# Table of minimum direct gaps, crystals of space group I4/mcm

For 8 crystals of space group I4/mcm, the minimum direct gaps were calculated with LDA in GPAW 26.7.0. The values are given below. Prior to these calculations, all structures had been relaxed with PBE. The mean atomic mass requires no calculation beyond the formula.

```
crystal	minimum direct gap (eV)	mean atomic mass (u)
ScAlO3	2.7	23.99
MgTiO3	2.2	24.03
MgGeO3	2.1	28.99
YAlO3	3.6	32.78
MgHfO3	2.0	50.16
CsPbCl3	2.1	89.29
CsPbBr3	1.7	115.96
CsPbI3	1.5	144.16
```

As a rule, the minimum direct gap falls as the mean atomic mass rises in this table. YAlO3 and MgTiO3 run against this. YAlO3 has the higher mean atomic mass (32.78 u against 24.03 u), but its minimum direct gap, 3.6 eV, is larger than the 2.2 eV of MgTiO3.